PBEsol+U calculations in VASP supplied the effective electron mass, band gap and effective hole mass of the 14 crystals of four elements in the following table. No relaxation was performed at this stage. The structures had already been relaxed with PBEsol.

| crystal | electron mass (mₑ) | band gap (eV) | hole mass (mₑ) |
|---|---|---|---|
| Sc3Zn2AlO8 (R-3m) | 0.388 | 3.438 | 0.953 |
| LuAl2GaO6 (Cm) | 0.354 | 3.137 | 2.286 |
| TiSnPb2O6 (R3m) | 0.366 | 2.688 | 0.753 |
| NaLiCo2O4 (R-3m) | 1.309 | 2.325 | 3.258 |
| TiSnPb2O6 (P4mm) | 0.452 | 2.272 | 0.599 |
| MgZn2CdS4 (P3m1) | 0.189 | 1.764 | 0.559 |
| Zn2AlIn3O8 (R-3m) | 0.223 | 1.718 | 1.439 |
| MgCd3SeS3 (R3m) | 0.144 | 1.349 | 0.367 |
| MgZnCd2Te4 (I-4) | 0.100 | 1.258 | 0.231 |
| ZnCd3SeS3 (R3m) | 0.117 | 1.114 | 0.300 |
| CuAuRe2O8 (I-4) | 0.846 | 1.103 | 1.583 |
| Zn4Te2SeS (Amm2) | 0.135 | 0.848 | 0.248 |
| Zn2Sn2AsP3 (C2) | 0.064 | 0.743 | 0.147 |
| MgZnHgTe3 (Imm2) | 0.072 | 0.735 | 0.178 |

The effective hole mass ranges from 0.147 mₑ for Zn2Sn2AsP3 to 3.258 mₑ for NaLiCo2O4. On the whole, the effective hole mass is larger where the effective electron mass is larger.

A departure from this is found for TiSnPb2O6 (P4mm) and LuAl2GaO6. Although the effective electron mass of TiSnPb2O6 (P4mm) is larger (0.452 mₑ versus 0.354 mₑ), its effective hole mass is smaller (0.599 mₑ versus 2.286 mₑ). A mean effective hole mass of 1.553 mₑ is found for the 7 crystals that contain oxygen, and of 0.290 mₑ for the rest.